Films with (10-10) faces that contain oxygen compared by mean nearest-neighbour distance and surface energy

The following table gives calculated values of mean nearest-neighbour distance and surface energy for 12 films with (10-10) faces that contain oxygen. All values were obtained with PET-OMat-S in UPET 0.3.1.

```
crystal            crystal structure    film  mean nearest-neighbour distance (Å)  surface energy (J/m²)
Ce2ZrO6(10-10)                 P-3m1  13.0 Å                                2.164                    1.2
MgCd2O3(10-10)                 P-3m1  11.2 Å                                2.162                    1.6
BaZnO2(10-10)                 P3_121  17.0 Å                                2.110                    0.7
Ti2O(10-10)                CdI2 type  12.9 Å                                2.101                    2.1
Mg2CdO3(10-10)                 P-3m1   8.1 Å                                2.017                    2.2
MgNiO2(10-10)                   R-3m   3.5 Å                                2.004                    1.8
GaInO3(10-10)               P6_3/mmc  11.5 Å                                1.996                    0.9
Mg2Zn3CdO6(10-10)               P31m   9.9 Å                                1.968                    1.1
ZnO(10-10)                  wurtzite  14.2 Å                                1.957                    0.9
CrAgO2(10-10)                   R-3m   5.2 Å                                1.941                    1.7
KAlMo2O8(10-10)                P-3m1   4.9 Å                                1.802                    1.8
BeO(10-10)                  wurtzite   4.7 Å                                1.515                    0.8
```

Mg2CdO3(10-10) stands at the upper end of the range, with a surface energy of 2.2 J/m², and BaZnO2(10-10) at the lower end, with 0.7 J/m². In these data, knowledge of the surface energy gives little indication of the mean nearest-neighbour distance.